**Table of c-axis product of resistivity and mean free path, c-axis Drude plasma energy and formation energy: crystals that contain arsenic**

This table holds calculated c-axis product of resistivity and mean free path, c-axis Drude plasma energy and formation energy for 15 crystals that contain arsenic. The calculations were done in the unnamed plane-wave code at the PBEsol level.

| crystal | c-axis product of resistivity and mean free path (×10⁻¹⁶ Ω m²) | c-axis Drude plasma energy (eV) | formation energy (eV/atom) |
|---|---|---|---|
| AlWAsC (P3m1) | 4.9 | 8.948 | 0.350 |
| BaPd2As2 (I4/mmm) | 11.0 | 5.554 | −0.784 |
| Sc2AsS (R-3m) | 13.2 | 5.139 | −1.737 |
| Mo2SbAs (P-6m2) | 10.9 | 5.076 | −0.026 |
| Mo2BAs (P-6m2) | 12.1 | 4.744 | −0.210 |
| MoSiAs (P4/nmm) | 12.4 | 4.152 | −0.337 |
| VAs (NiAs type) | 15.5 | 3.135 | −0.526 |
| ZrAs (wurtzite) | 10.7 | 2.990 | −0.339 |
| Sc2AsTe (R-3m) | 35.1 | 2.726 | −1.368 |
| TaAs (P-62m) | 28.1 | 2.507 | 0.054 |
| Ta2AsP (P-6m2) | 40.2 | 2.440 | −0.819 |
| SrRhAs (P6_3/mmc) | 47.3 | 1.910 | −0.792 |
| SrPtAs (P6_3/mmc) | 71.9 | 1.567 | −1.003 |
| ZrAs (R3m) | 71.3 | 1.534 | −1.187 |
| Ga2InAsN2 (P3m1) | 146.6 | 1.336 | −0.064 |

If one sorts the crystals by c-axis product of resistivity and mean free path, the c-axis Drude plasma energy mostly moves the other way: a larger c-axis product of resistivity and mean free path tends to come with a lower c-axis Drude plasma energy. The tendency does not hold for Sc2AsS and ZrAs (wurtzite). With 13.2 ×10⁻¹⁶ Ω m² against 10.7 ×10⁻¹⁶ Ω m², Sc2AsS has the larger c-axis product of resistivity and mean free path, but with 5.139 eV against 2.990 eV, its c-axis Drude plasma energy is higher.